For 20 point defects in crystals that contain nitrogen, the table gives the density of states near the Fermi level, maximum shift of a host atom and defect formation energy. These are calculated values, obtained with PBEsol in VASP 6.6.1.

```
crystal	crystal structure	defect	DOS within 0.4 eV of the Fermi level (states/eV per atom)	max. shift of a host atom (Å)	defect formation energy (eV)
TaNbN2	P-3m1	N vacancy (next to 3 Nb and 3 Ta), cell of 31 atoms	0.31	0.03	3.2
HfMoN2	P-6m2	N vacancy (next to 3 Hf and 3 Mo), cell of 31 atoms	0.40	0.17	1.4
ZrHf7C4N4	Fmm2	Hf vacancy (site 4 of 5), cell of 31 atoms	0.16	0.12	5.4
TaNb3N4	Pmm2	Nb vacancy (site 2 of 3), cell of 31 atoms	0.25	0.09	2.1
ZrWN2	P-6m2	N vacancy (next to 3 W and 2 Zr), cell of 31 atoms	0.41	0.14	1.7
ZrMoN2	P-6m2	H interstitial, cell of 33 atoms	0.41	0.08	0.5
VMoN2	P-3m1	Mo vacancy, cell of 35 atoms	0.44	0.11	1.9
HfTiVN3	P3m1	Ti-on-Hf antisite, cell of 24 atoms	0.47	0.17	-0.3
ZrHf4N5	I4/m	N vacancy (next to 4 Hf and 2 Zr), cell of 29 atoms	0.32	0.04	3.5
HfTiCN	P4/mmm	C interstitial, cell of 33 atoms	0.29	0.33	3.7
Hf3Ti3N4	R32	N interstitial, cell of 41 atoms	0.41	0.16	-3.2
AlBSbN	R3m	B vacancy, cell of 27 atoms	0.13	0.23	-1.1
Cu2NF	P-4m2	Cu vacancy, cell of 31 atoms	0.39	0.27	1.2
Hf5CN4	Immm	N vacancy (site 2 of 2), cell of 29 atoms	0.28	0.06	3.7
Ta4CN	P-3m1	C-on-N antisite, cell of 24 atoms	0.33	0.01	0.8
TaN	NiAs type	O interstitial, cell of 37 atoms	0.29	0.80	1.8
TiMoCN	P3m1	C-on-N antisite (next to 6 Mo), cell of 32 atoms	0.36	0.08	1.2
YIn3N4	Pm-3m	N vacancy (next to 6 In), cell of 31 atoms	0.15	0.04	1.3
HfN	I4/mmm	H interstitial, −1% biaxial strain in the (001) plane, cell of 33 atoms	0.27	0.12	1.5
Zr2Hf2N3	R3m	Zr vacancy (site 2 of 2), cell of 27 atoms	0.45	0.13	4.0
```

For these crystals, the density of states near the Fermi level does not rise or fall in any regular way with the defect formation energy. Of the crystals in the table, 4 contain molybdenum. Their mean density of states near the Fermi level is 0.40 states/eV per atom, while that of the others is 0.31 states/eV per atom. All defects here are neutral. Their energies are given for atoms exchanged with the pure elements.